Below are 10 crystals with the half-Heusler structure. For each one, the table shows the minimum optical phonon frequency, formation energy and lattice parameter a that come out of our PBEsol calculations in the unnamed code.

<table>
<tr><th>crystal</th><th>min. optical phonon at Γ (cm⁻¹)</th><th>formation energy (eV/atom)</th><th>a (Å)</th></tr>
<tr><td>ZrSeO</td><td>-117.6</td><td>-1.49</td><td>5.92</td></tr>
<tr><td>HfSeO</td><td>-108.3</td><td>-1.45</td><td>5.90</td></tr>
<tr><td>TiSeO</td><td>-151.4</td><td>-1.11</td><td>5.66</td></tr>
<tr><td>YPtSn</td><td>111.9</td><td>-1.05</td><td>6.57</td></tr>
<tr><td>ThPdSn</td><td>133.0</td><td>-0.89</td><td>6.71</td></tr>
<tr><td>TaIrGe</td><td>180.8</td><td>-0.59</td><td>5.96</td></tr>
<tr><td>MgZnSn</td><td>156.3</td><td>-0.12</td><td>6.36</td></tr>
<tr><td>MgHgBi</td><td>84.9</td><td>-0.04</td><td>6.93</td></tr>
<tr><td>AlInC</td><td>-86.6</td><td>1.16</td><td>5.78</td></tr>
<tr><td>NiSnC</td><td>-155.2</td><td>1.21</td><td>5.50</td></tr>
</table>

Minimum optical phonon frequency and lattice parameter a tend to move together here: a higher minimum optical phonon frequency usually comes with a larger lattice parameter a. One exception shows up with TaIrGe and MgHgBi: TaIrGe has the higher minimum optical phonon frequency (180.8 cm⁻¹ against 84.9 cm⁻¹), and still its lattice parameter a is smaller, 5.96 Å against 6.93 Å. The minimum optical phonon frequency runs from -155.2 cm⁻¹ for NiSnC up to 180.8 cm⁻¹ for TaIrGe. TiSeO -151.4 cm⁻¹, ZrSeO -117.6 cm⁻¹, HfSeO -108.3 cm⁻¹: we swap one element for the next one down its group, and the minimum optical phonon frequency goes up at every step. We get a mean minimum optical phonon frequency of -125.8 cm⁻¹ for the 3 crystals that contain selenium and 60.7 cm⁻¹ for all the others. When a phonon frequency in the table shows up negative, read it as imaginary. An imaginary frequency means the crystal does not stay stable in this form.